Calculated mean nearest-neighbour distance and density: crystals of two elements

Below are mean nearest-neighbour distance and density for 9 crystals of two elements. The values were computed with r2SCAN+rVV10, using the unnamed code. Unlike the other values, the mean atomic mass is not computed. It is derived from the formula.

```
crystal             mean atomic mass (u)  mean nearest-neighbour distance (Å)  density (g/cm³)
TiIr3 (Cu3Au type)                 156.1                                2.715           18.313
TiPt (CsCl type)                   121.5                                2.729           12.898
Cu7Pd (Fm-3m)                       68.9                                2.555            9.701
PtSe2 (CdI2 type)                  117.7                                2.514            9.227
NiSn (NiAs type)                    88.7                                2.553            8.766
RhSi (P2_13)                        65.5                                2.476            8.529
GaN (wurtzite)                      41.9                                1.942            6.152
Y2O3 (Pbcn)                         45.2                                2.230            5.362
SiO2 (rutile)                       20.0                                1.759            4.289
```

Mean nearest-neighbour distance and density tend to rise together: where mean nearest-neighbour distance is larger, density is mostly higher. TiPt and TiIr3 depart from this. The mean nearest-neighbour distance of TiPt is larger (2.729 Å against 2.715 Å), but its density is lower (12.898 g/cm³ against 18.313 g/cm³).